Below are 14 films that contain indium with their ionisation energy, surface energy, minimum direct gap and electron affinity. All values come from PBEsol calculations run in Quantum ESPRESSO.

<table>
<tr><th>crystal</th><th>crystal structure</th><th>film</th><th>ionisation energy (eV)</th><th>surface energy (J/m²)</th><th>minimum direct gap (eV)</th><th>electron affinity (eV)</th></tr>
<tr><td>InAlN2(100)</td><td>Pmn2_1</td><td>4.9 Å</td><td>5.233</td><td>1.78</td><td>0.8</td><td>4.5</td></tr>
<tr><td>LiInSi2O6(001)</td><td>C2/c</td><td>7.6 Å</td><td>6.087</td><td>1.41</td><td>1.6</td><td>4.5</td></tr>
<tr><td>GaIn3N4(010)</td><td>Cm</td><td>3.4 Å</td><td>5.420</td><td>1.19</td><td>1.4</td><td>4.2</td></tr>
<tr><td>Sc3InN4(110)</td><td>P4/mmm</td><td>4.5 Å</td><td>3.862</td><td>1.17</td><td>1.1</td><td>2.7</td></tr>
<tr><td>YSc2InN4(100)</td><td>I4/mmm</td><td>7.0 Å</td><td>3.773</td><td>1.08</td><td>1.0</td><td>2.8</td></tr>
<tr><td>Ga2InP3(11-20)</td><td>P3m1</td><td>7.9 Å</td><td>5.328</td><td>0.73</td><td>1.6</td><td>4.1</td></tr>
<tr><td>AlGaIn3As5(11-20)</td><td>R3m</td><td>6.3 Å</td><td>5.047</td><td>0.62</td><td>0.6</td><td>4.7</td></tr>
<tr><td>In2BAs3(100)</td><td>Imm2</td><td>5.9 Å</td><td>4.843</td><td>0.55</td><td>0.4</td><td>4.6</td></tr>
<tr><td>AlInS3(11-20)</td><td>R3c</td><td>9.4 Å</td><td>6.176</td><td>0.54</td><td>1.4</td><td>4.8</td></tr>
<tr><td>In5Sb3AsP(11-20)</td><td>R3m</td><td>8.9 Å</td><td>4.752</td><td>0.43</td><td>0.8</td><td>4.0</td></tr>
<tr><td>InBSbN(11-20)</td><td>P3m1</td><td>7.2 Å</td><td>4.390</td><td>0.39</td><td>0.3</td><td>4.2</td></tr>
<tr><td>GaInBi2(11-20)</td><td>P3m1</td><td>6.9 Å</td><td>4.478</td><td>0.30</td><td>0.7</td><td>4.2</td></tr>
<tr><td>InTe(010)</td><td>C2/m</td><td>8.9 Å</td><td>4.986</td><td>0.28</td><td>0.7</td><td>4.5</td></tr>
<tr><td>InAuSb2(11-20)</td><td>P3m1</td><td>6.4 Å</td><td>4.760</td><td>0.27</td><td>0.2</td><td>4.6</td></tr>
</table>

Among the 3 crystals that contain antimony, the minimum direct gap averages 0.4 eV. The other crystals average 1.0 eV. The minimum direct gap and the surface energy tend to rise together: where the minimum direct gap is larger, the surface energy is usually higher. An exception appears with Ga2InP3(11-20), whose minimum direct gap of 1.6 eV exceeds that of InAlN2(100) (0.8 eV). Its surface energy, 0.73 J/m², is nevertheless lower than that of InAlN2(100), 1.78 J/m². In5Sb3AsP(11-20) and AlGaIn3As5(11-20) also go against the trend: In5Sb3AsP(11-20) has the larger minimum direct gap (0.8 eV against 0.6 eV), yet its surface energy is lower than that of AlGaIn3As5(11-20) (0.43 J/m² against 0.62 J/m²).